Calculated band gap, surface energy and ionisation energy for films with (010) faces that contain sulfur

For 6 films with (010) faces that contain sulfur, the band gap, surface energy and ionisation energy were calculated with r2SCAN in VASP 6.6.1. The results are given below.

```
crystal         crystal structure    film  band gap (eV)  surface energy (J/m²)  ionisation energy (eV)
GaInTeS2(010)                Imm2  15.0 Å           2.12                   0.45                    5.50
MgZn2CdS4(010)                 Cm   3.9 Å           3.45                   0.42                    6.58
MgCd2S3(010)                 Imm2  12.2 Å           2.49                   0.48                    6.54
Zn3SeS2(010)                 Imm2   5.8 Å           2.50                   0.57                    5.93
PbSnS2(010)                  Amm2   4.1 Å           1.72                   0.21                    5.27
Cu2SnS3(010)                   Cc   5.8 Å           0.19                   0.50                    5.05
```

The ionisation energy mostly increases along with the band gap, with some exceptions. Zn3SeS2(010) is an exception to this: its band gap is larger than that of MgCd2S3(010) (2.50 eV against 2.49 eV), yet its ionisation energy is lower (5.93 eV against 6.54 eV).